We calculated the minimum direct gap, mean nearest-neighbour distance and density of 7 crystals that contain cadmium with r2SCAN+D4 in the unnamed plane-wave code. The table gives the values.

| crystal | minimum direct gap (eV) | mean nearest-neighbour distance (Å) | density (g/cm³) |
|---|---|---|---|
| Mg2Cd3Te5 (I-4m2) | 1.86 | 2.80 | 5.0 |
| ZnCdTe2 (P3m1) | 1.30 | 2.71 | 5.7 |
| CdSe (P6_3mc) | 1.08 | 2.65 | 5.6 |
| Mg2Cd3Se5 (I-4m2) | 1.83 | 2.60 | 4.7 |
| Cd4SeS3 (P-43m) | 1.41 | 2.55 | 5.0 |
| Mg2Cd3S5 (I-4m2) | 2.37 | 2.48 | 3.8 |
| In2CdO4 (spinel) | 1.66 | 2.18 | 7.0 |

The density and the minimum direct gap mostly ran in opposite directions: crystals with a higher density generally showed a smaller minimum direct gap. In2CdO4 did not follow this tendency. Its density was higher than that of CdSe (7.0 g/cm³ against 5.6 g/cm³), yet its minimum direct gap was larger, at 1.66 eV against 1.08 eV. The minimum direct gap ranged from 1.08 eV for CdSe to 2.37 eV for Mg2Cd3S5, so these two crystals had the smallest and the largest minimum direct gap in the set. The 3 crystals that contain magnesium had a mean minimum direct gap of 2.02 eV, against 1.36 eV for the remaining crystals.